# Computed densities of states near the Fermi level of crystals that contain lead

Here you will find calculated values of the densities of states near the Fermi level for 7 crystals that contain lead. The calculations were done with PBE in FLEUR. The geometries were not relaxed with the method used for the values here, but with LDA. The column with the mean atomic mass is derived from the formula of each crystal rather than calculated.

| crystal | structure | DOS within 0.2 eV of the Fermi level (states/eV per atom) | mean atomic mass (u) |
|---|---|---|---|
| Tl3Pb | P6_3/mmc | 0.489 | 205.1 |
| AlCuPbAs2 | Pmmm | 0.355 | 89.5 |
| LiAlPbP2 | Pmmm | 0.388 | 60.6 |
| Pt3PbS4 | Pmmm | 0.405 | 115.1 |
| Ca2Au2Pb | P4/mbm | 0.390 | 136.3 |
| HgPtPb | Imma | 0.412 | 201.0 |
| Mg2PbAsBr3 | P4/mmm | 0.130 | 81.5 |

- Of all crystals in the table, Tl3Pb has the highest density of states near the Fermi level (0.489 states/eV per atom) and Mg2PbAsBr3 the lowest (0.130 states/eV per atom).
- Crystals with a higher density of states near the Fermi level mostly have a higher mean atomic mass as well, though not in every case.
- LiAlPbP2 and AlCuPbAs2 go against this tendency. The density of states near the Fermi level of LiAlPbP2 (0.388 states/eV per atom) is higher than that of AlCuPbAs2 (0.355 states/eV per atom), yet its mean atomic mass (60.6 u) is lower than the mean atomic mass of AlCuPbAs2 (89.5 u).
- The density of states near the Fermi level hardly separates Pt3PbS4 (0.405 states/eV per atom) from HgPtPb (0.412 states/eV per atom), whereas the mean atomic mass does: 115.1 u for Pt3PbS4 and 201.0 u for HgPtPb.